# Calculated effective electron mass, density and minimum direct gap for crystals of space group P3m1

We calculated the effective electron mass, density and minimum direct gap of 15 crystals of space group P3m1. The method was LDA. The program was SIESTA. The results are collected in the table below.

```
crystal     electron mass (mₑ)  density (g/cm³)  minimum direct gap (eV)
Zn5Hg3SeS7                0.08              6.0                      0.3
ZnCdHgS3                  0.08              6.0                      0.6
ScGe2SbSe5                0.60              5.7                      0.6
HgPbSeS                   0.13              6.9                      0.7
Cd6SeS5                   0.10              5.1                      0.8
MgZn2CdSe4                0.10              5.0                      1.1
CdPbTe2                   0.29              6.2                      1.4
SiSeS                     0.30              4.1                      1.4
Al2Ga5InS8                0.59              3.8                      1.5
LiAlS2                    0.26              2.1                      1.5
Zn2CdS3                   0.15              4.7                      1.6
Al2GaP3                   0.38              3.0                      1.7
AlAgS2                    0.36              4.7                      1.9
Be2PI                     0.70              3.8                      3.0
Hf3SnO8                   1.70              3.7                      4.0
```

Let us compare averages. The 9 crystals that contain sulfur have a mean effective electron mass of 0.23 mₑ. The rest have a mean effective electron mass of 0.63 mₑ. Now compare the effective electron mass with the minimum direct gap. Crystals with a larger effective electron mass mostly have a larger minimum direct gap as well. This is a tendency, not a strict rule. Take ScGe2SbSe5 and Zn2CdS3 as a counterexample. Their effective electron mass values are 0.60 mₑ and 0.15 mₑ. Their minimum direct gap values are 0.6 eV and 1.6 eV. So ScGe2SbSe5 has the larger effective electron mass, but its minimum direct gap is smaller.